## Crystals of two elements, computed density and volume per atom

Calculated density and volume per atom for 10 crystals of two elements follow. Method: PBE, program: the unnamed code. Atomic masses were taken from the formulas. They are not calculation output.

```
crystal   structure  density (g/cm³)  mean atomic mass (u)  volume per atom (Å³)
BeAl2        P6/mmm            2.433                  21.0                  14.3
Sc4Ta        P6/mmm            3.947                  72.2                  30.4
InP        P4_2/mnm            4.338                  72.9                  27.9
Na2Hg        P6/mmm            5.037                  82.2                  27.1
Sn2Te         P-3m1            5.505                 121.7                  36.7
InCd2        rutile            5.833                 113.2                  32.2
SnSe3    Cu3Au type            6.374                  88.9                  23.2
Be3Tl        P6/mmm            6.737                  57.9                  14.3
TaRh       P6_3/mmc           10.966                 141.9                  21.5
TlMo3    Cu3Au type           11.969                 123.1                  17.1
```

A higher density generally goes with a higher mean atomic mass, though not in every case. Compare Be3Tl and Na2Hg: density is 6.737 g/cm³ and 5.037 g/cm³, mean atomic mass is 57.9 u and 82.2 u. So Be3Tl has the higher density but the lower mean atomic mass. The volume per atom of Na2Hg is 27.1 Å³, compared with 14.3 Å³ for Be3Tl. This is why Na2Hg ends up less dense although its atoms are heavier. Density is mean atomic mass over volume per atom.